**Maximum gap near the Fermi level, change in volume per atom and maximum atomic spin moment of point defects in crystals that contain oxygen**

Using the unnamed code with r2SCAN, we calculated the maximum gap near the Fermi level, change in volume per atom and maximum atomic spin moment of 9 point defects in crystals that contain oxygen. The table summarises these values.

```
crystal  crystal structure                      defect  max. gap near the Fermi level (eV)  change in volume (%)  max. spin moment of an atom (μB)
SnP2O7                 P-1  As-doped, cell of 40 atoms                                 1.8                   2.7                              0.31
Al3GaO6                 Cm  Ge-doped, cell of 40 atoms                                 2.9                   1.6                              0.17
Sr2SnO4               Cmce  In-doped, cell of 28 atoms                                 3.5                   1.1                              0.22
Ni2SiO4             spinel                     12.5% C                                 0.3                   0.7                              1.69
LaAlO3                R-3c                    7.14% Ni                                 1.9                   0.3                              0.97
MgGeO3                 R-3  Cu-doped, cell of 40 atoms                                 2.7                   0.1                              0.68
TaInO4                P2/c                      25% Zn                                 4.2                  -1.5                              0.12
CaSnO3                 R-3                      25% Ga                                 3.8                  -2.1                              0.18
SrSnO3                Imma  Fe-doped, cell of 30 atoms                                 0.7                  -2.1                              3.43
```

The largest maximum atomic spin moment in the table belongs to Fe-doped SrSnO3 (3.43 μB). The smallest maximum atomic spin moment belongs to TaInO4 with 25% Zn (0.12 μB). Crystals with a larger maximum gap near the Fermi level mostly have a smaller maximum atomic spin moment, although this is a tendency rather than a strict rule. Compare In-doped Sr2SnO4 with Ge-doped Al3GaO6. Although the maximum gap near the Fermi level of In-doped Sr2SnO4 (3.5 eV) is larger than that of Ge-doped Al3GaO6 (2.9 eV), the maximum atomic spin moment of In-doped Sr2SnO4 (0.22 μB) is larger than that of Ge-doped Al3GaO6 (0.17 μB).